For each of 16 crystals that contain aluminium, the longitudinal speed of sound, Poisson's ratio and entropy at 298 K were calculated using LDA as implemented in VASP, and the results are collected in the following table.

```
crystal             longitudinal speed of sound (km/s)  Poisson's ratio  entropy at 298 K (J/(K·mol of atoms))
LiAlAu2 (Heusler)                                  3.8            0.354                                  35.88
LiAlAg2 (Heusler)                                  4.6            0.319                                  32.49
AlAs (zinc blende)                                 5.9            0.271                                  27.40
HfAl3 (Cu3Au type)                                 5.7            0.242                                  26.64
Li2AlPd (F-43m)                                    5.3            0.309                                  24.30
AlP (zinc blende)                                  8.0            0.277                                  21.07
Al2PN (P-4m2)                                      8.6            0.297                                  16.61
ScAlN2 (P4/mmm)                                   10.7            0.192                                  14.97
VAlO4 (Cmcm)                                       7.6            0.249                                  13.86
ScAlN2 (C2/m)                                      9.1            0.309                                  12.96
ScAl3N4 (Pm-3m)                                   11.2            0.183                                  12.89
TiAlN2 (P4/mmm)                                   10.7            0.212                                  12.71
AlN (wurtzite)                                    10.7            0.255                                  10.13
AlN (zinc blende)                                 10.6            0.262                                  10.00
AlN (rock salt)                                   11.9            0.164                                   9.89
AlH3 (R-3c)                                        8.2            0.075                                   7.65
```

LiAlAu2 shows the highest entropy at 298 K of all entries, 35.88 J/(K·mol of atoms). At the other end of the range lies AlH3, with 7.65 J/(K·mol of atoms). As a rule, though not in every case, the longitudinal speed of sound is lower for crystals whose entropy at 298 K is higher. A comparison of ScAlN2 (P4/mmm) and AlH3 runs against this tendency. ScAlN2 (P4/mmm) has the higher entropy at 298 K of the two (14.97 J/(K·mol of atoms) against 7.65 J/(K·mol of atoms)), while its longitudinal speed of sound (10.7 km/s) is higher than that of AlH3 (8.2 km/s). The same departure from the trend is seen for ScAl3N4 and AlN (zinc blende): the entropy at 298 K is higher for ScAl3N4 (12.89 J/(K·mol of atoms)) than for AlN (zinc blende) (10.00 J/(K·mol of atoms)), but the longitudinal speed of sound of ScAl3N4 (11.2 km/s) is higher than that of AlN (zinc blende) (10.6 km/s). A mean entropy at 298 K of 30.89 J/(K·mol of atoms) is found for the 3 crystals that contain lithium, and a mean of 15.14 J/(K·mol of atoms) for all others.